Results for crystals that contain calcium: calculated mean nearest-neighbour distance and band gap

Calculations with vdW-DF in SIESTA provided the mean nearest-neighbour distance and band gap of 17 crystals that contain calcium, which are presented in the following table.

```
crystal                    mean nearest-neighbour distance (Å)  band gap (eV)
CaVO3 (cubic perovskite)                                 2.079           0.00
CaSi2 (R-3m)                                             2.682           0.00
CaMoO3 (cubic perovskite)                                2.164           0.00
CaSnO3 (cubic perovskite)                                2.236           0.62
CaTiO3 (cubic perovskite)                                2.122           1.85
CaLiAlF6 (P-31m)                                         1.992           2.14
CaVAsO6 (Cm)                                             1.813           2.19
Ba2CaWO6 (I4/m)                                          2.183           2.78
Ca2ZrO4 (I4/mmm)                                         2.119           3.09
CaHfO3 (cubic perovskite)                                2.240           3.67
CaF2 (P4/mmm)                                            2.420           5.14
CaF2 (Pmc2_1)                                            2.296           6.19
CaF2 (rutile)                                            2.274           6.72
CaF2 (fluorite)                                          2.407           7.19
CaLiAlF6 (P312)                                          1.936           7.57
CaF2 (Pnma)                                              2.361           7.58
CaLiAlF6 (P-31c)                                         1.935           7.60
```

With band gap values of 7.57 eV and 7.58 eV, CaLiAlF6 (P312) and CaF2 (Pnma) are almost indistinguishable in this respect, whereas their mean nearest-neighbour distance values, 1.936 Å and 2.361 Å, are clearly distinct. The data do not indicate a systematic dependence of the mean nearest-neighbour distance on the band gap.